## Surface energy, mean nearest-neighbour distance, electron affinity and minimum direct gap of films that contain antimony

The table lists the surface energy, mean nearest-neighbour distance, electron affinity and minimum direct gap of 9 films that contain antimony, all calculated with PBEsol in VASP 6.6.1.

```
crystal	crystal structure	film	surface energy (J/m²)	mean nearest-neighbour distance (Å)	electron affinity (eV)	minimum direct gap (eV)
Na3SbS4(001)	I-43m	17.8 Å	0.3	2.5576	4.2	1.93
AlGa3Sb4(010)	Cm	4.3 Å	0.5	2.6110	3.9	1.28
In5BiSb4(100)	Imm2	4.7 Å	0.4	2.7972	3.8	1.16
AlSb(10-10)	wurtzite	15.1 Å	0.5	2.6476	3.9	1.02
Al2GaInSb2P2(010)	Cm	8.3 Å	0.5	2.4487	3.9	1.01
Li9BiSb2(001)	Immm	13.9 Å	0.6	2.7527	2.9	0.79
Li3Sb(110)	Fm-3m	6.9 Å	0.7	2.6915	3.5	0.62
SrCd2Sb2(11-20)	P-3m1	7.1 Å	0.6	2.9225	3.6	0.36
RhSbS(001)	P2_13	12.0 Å	1.2	2.4001	4.6	0.29
```

A larger electron affinity usually goes with a smaller mean nearest-neighbour distance, although the trend is not strict. Compare In5BiSb4(100) with Li3Sb(110): the electron affinity of In5BiSb4(100), 3.8 eV, exceeds that of Li3Sb(110), 3.5 eV, yet the mean nearest-neighbour distance of In5BiSb4(100), 2.7972 Å, is larger than the 2.6915 Å of Li3Sb(110). RhSbS(001) has the largest electron affinity in the table, 4.6 eV, and Li9BiSb2(001) the smallest, 2.9 eV.